We take 10 point defects in crystals that contain titanium and compare their maximum shift of a host atom and density of states near the Fermi level, calculated with PBEsol using the unnamed plane-wave code.

```
crystal     crystal structure                                                              defect  max. shift of a host atom (Å)  DOS within 0.4 eV of the Fermi level (states/eV per atom)
Zr3HfTi2N6                 Cm                   Ti-on-Zr antisite (site 1 of 3), cell of 36 atoms                           0.05                                                       0.39
TiVSi2Ge2                F222                                 Ge-on-Ti antisite, cell of 36 atoms                           0.11                                                       0.43
Hf4TiC2N3                 R3m                   Ti-on-Hf antisite (site 3 of 4), cell of 30 atoms                           0.05                                                       0.26
ZrTi3Si8                 Amm2          Si vacancy (next to 6 Si, 4 Ti and 2 Zr), cell of 35 atoms                           0.21                                                       0.31
Ti3Mo3P4C2              P-3m1                                   Ti interstitial, cell of 49 atoms                           1.80                                                       0.42
Ti4Al2WC3                 R3m                          Ti vacancy (site 1 of 4), cell of 39 atoms                           0.09                                                       0.36
HfTi4N5                  R-3m                          Ti vacancy (site 1 of 2), cell of 39 atoms                           0.08                                                       0.37
Hf2TiC3                I4/mmm                                    H interstitial, cell of 31 atoms                           0.12                                                       0.17
TiC                      R-3m  C vacancy, +3% biaxial strain in the (111) plane, cell of 31 atoms                           0.09                                                       0.25
TiPd5Si                P4/mmm                                   Pd interstitial, cell of 29 atoms                           0.17                                                       0.34
```

Sorting by density of states near the Fermi level does not put the maximum shift of a host atom in any recognisable order.